The table lists the volume per atom and density of 17 crystals of space group P4mm, calculated with PBE in VASP. Mean atomic masses are taken from the chemical formulas, not from the calculations.

| crystal | mean atomic mass (u) | volume per atom (Å³) | density (g/cm³) |
|---|---|---|---|
| AlH6 | 4.72 | 13.34 | 0.6 |
| ScSiS3 | 33.84 | 21.10 | 2.7 |
| ZrSi3N3 | 31.07 | 17.98 | 2.9 |
| ScSi2O3 | 24.85 | 13.48 | 3.1 |
| Ti2B3 | 25.63 | 10.32 | 4.1 |
| Be2Cd2S | 54.98 | 22.11 | 4.1 |
| WCl3F2 | 54.70 | 19.08 | 4.8 |
| GaInO | 66.85 | 22.53 | 4.9 |
| AlFe3B | 41.07 | 13.00 | 5.2 |
| CuAuS3 | 71.34 | 21.56 | 5.5 |
| CrCdB3 | 39.37 | 11.62 | 5.6 |
| CrSbC3 | 41.96 | 11.95 | 5.8 |
| Ti3Mo2Te3 | 89.79 | 18.82 | 7.9 |
| YTl4 | 181.29 | 33.08 | 9.1 |
| OsWP3 | 93.40 | 16.65 | 9.3 |
| NiPtSi2 | 77.49 | 13.37 | 9.6 |
| Hf3Si2N | 100.94 | 16.89 | 9.9 |

As a rule, the density rises as the mean atomic mass rises, although individual crystals deviate. The tendency does not hold for Be2Cd2S and CrCdB3. Although Be2Cd2S has a higher mean atomic mass (54.98 u against 39.37 u), its density is lower (4.1 g/cm³ against 5.6 g/cm³). Be2Cd2S is less dense than CrCdB3 although its atoms are heavier. The reason is the volume per atom, which is 22.11 Å³ for Be2Cd2S against 11.62 Å³ for CrCdB3. At 9.9 g/cm³, the density of Hf3Si2N is the highest in the set. The density of AlH6, 0.6 g/cm³, is the lowest. Measured volumes are usually slightly smaller than those from PBE. The calculated densities are therefore slightly too low.